### Electron affinity and mean nearest-neighbour distance for films with (0001) faces

The table lists electron affinity and mean nearest-neighbour distance for 15 films with (0001) faces. I calculated all values with PBE in Quantum ESPRESSO.

```
crystal        crystal structure                     film  electron affinity (eV)  mean nearest-neighbour distance (Å)
LuGa3O6(0001)                  –   9 Å, Lu at the surface                     1.3                                1.940
ScInO3(0001)                 R-3                   19.4 Å                     3.3                                2.082
Rb3Bi(0001)                    –  12 Å, Rb at the surface                     2.1                                3.837
La2O3(0001)                P-3m1                   12.4 Å                     1.5                                2.440
Sn3N4(0001)               P6_3/m                    3.5 Å                     4.9                                2.037
Ga3InO6(0001)                  –   9 Å, In at the surface                     3.6                                1.934
Li3Sb(0001)             P6_3/mmc                   16.7 Å                     2.4                                2.681
Te(0001)                  P3_121                    6.0 Å                     5.1                                3.094
NaLi2Bi(0001)                  –   8 Å, Na at the surface                     1.8                                2.864
GaInO3(0001)                 R-3                    9.5 Å                     4.5                                2.007
InCu3O2(0001)               R-3m                   13.1 Å                     4.0                                1.958
MgO(0001)                      –  11 Å, Mg at the surface                     2.2                                2.034
Cu3AgO2(0001)               R-3m                   12.5 Å                     4.5                                1.924
Y2O3(0001)                  R-3c                    5.0 Å                     1.4                                2.112
GaIn3O6(0001)                  –  10 Å, Ga at the surface                     5.3                                2.029
```

The electron affinity ranges from 1.3 eV for LuGa3O6(0001) to 5.3 eV for GaIn3O6(0001). In this table the mean nearest-neighbour distance does not follow the electron affinity in any clear way. The 5 crystals that contain indium have a mean electron affinity of 4.1 eV. The others average 2.7 eV.